### Maximum gap near the Fermi level and substitution energy of point defects in crystals that contain tellurium

We calculate the maximum gap near the Fermi level and substitution energy of 8 point defects in crystals that contain tellurium. We use PBE+D3(BJ) and run the calculations in GPAW. The table below shows the results.

| crystal | crystal structure | defect | max. gap near the Fermi level (eV) | substitution energy (eV) |
|---|---|---|---|---|
| BiSb3Te6 | Cm | Sc-doped, cell of 30 atoms | 0.38 | −2.6 |
| MoTeS | Cm | Sc-doped, cell of 27 atoms | 0.58 | −0.2 |
| BiSbTe3 | R3m | Zn-doped, cell of 35 atoms | 0.41 | 0.3 |
| Sc2BiSbTe2Se4 | P1 | P-doped, cell of 30 atoms | 0.25 | 0.7 |
| WTeSe | P6_3mc | I-doped, cell of 24 atoms | 0.53 | 1.0 |
| Bi3SbTe6 | R3m | P-doped, cell of 30 atoms | 0.21 | 1.1 |
| GaInTeSe | Cm | Bi-doped, cell of 32 atoms | 0.25 | 1.3 |
| Ga2TeSe | P3m1 | Sb-doped, cell of 48 atoms | 0.21 | 1.4 |

The table shows a trend. The substitution energy is usually lower in crystals whose maximum gap near the Fermi level is larger. Sc-doped BiSb3Te6 has a maximum gap near the Fermi level of 0.38 eV and a substitution energy of −2.6 eV. I-doped WTeSe has a larger maximum gap near the Fermi level, 0.53 eV. Its substitution energy, 1.0 eV, is nonetheless higher. This pair goes against the trend. The 4 crystals that contain selenium have a mean substitution energy of 1.1 eV. The others have a mean of −0.3 eV. Sc-doped BiSb3Te6 shows the lowest substitution energy, −2.6 eV. Sb-doped Ga2TeSe shows the highest, 1.4 eV.

The defects are neutral. Their energies are for atoms exchanged with the pure elements.